The table below lists the maximum atomic spin moment and mean nearest-neighbour distance of 6 films with (11-20) faces, all calculated with LDA in Quantum ESPRESSO 7.5.

| crystal | crystal structure | film | max. spin moment of an atom (μB) | mean nearest-neighbour distance (Å) |
|---|---|---|---|---|
| TiClF(11-20) | P6_3/mmc | 8.1 Å | 0.58 | 2.13 |
| NiPd(11-20) | R-3m | 3.9 Å | 0.92 | 2.44 |
| Co2Pd(11-20) | CdI2 type | 6.4 Å | 1.91 | 2.36 |
| CoIrRu(11-20) | P3m1 | 6.6 Å | 1.48 | 2.44 |
| MnCdTe2(11-20) | P-3m1 | 6.1 Å | 4.03 | 2.68 |
| MnBi(11-20) | NiAs type | 6.2 Å | 3.54 | 2.74 |

Among the crystals listed, MnCdTe2(11-20) has the largest maximum atomic spin moment, at 4.03 μB, while TiClF(11-20) has the smallest, at 0.58 μB. There is a general tendency for the mean nearest-neighbour distance to increase along with the maximum atomic spin moment, with some departures from it. The trend does not hold for Co2Pd(11-20) and NiPd(11-20). Although the maximum atomic spin moment of Co2Pd(11-20) is larger (1.91 μB compared with 0.92 μB), its mean nearest-neighbour distance of 2.36 Å is smaller than the 2.44 Å of NiPd(11-20).